### A table of Debye temperature, minimum direct gap and lattice parameter c for crystals with the wurtzite structure

What follows is a table of 11 crystals with the wurtzite structure with their Debye temperature, minimum direct gap and lattice parameter c, each value calculated with r2SCAN in GPAW 26.7.0.

```
crystal	elastic Debye temperature (K)	minimum direct gap (eV)	c (Å)
CdTe	160.74	1.22	7.5804
AlSb	296.08	1.42	7.1697
ZnTe	231.06	1.88	7.0823
SiSn	336.99	0.46	6.9915
LiBr	178.91	5.59	6.7117
ZnSe	280.40	1.96	6.5546
GaP	444.68	1.74	6.3663
ZnS	364.01	2.81	6.2325
BeSe	462.41	4.58	6.0126
GeC	756.90	3.32	5.3067
SiC	1184.27	4.49	5.0561
```

The lattice parameter c and the Debye temperature broadly run against each other here, so that a larger lattice parameter c usually comes with a lower Debye temperature. AlSb and LiBr go against the trend. With a lattice parameter c of 7.1697 Å, AlSb lies above LiBr at 6.7117 Å, while its Debye temperature is higher, at 296.08 K against 178.91 K.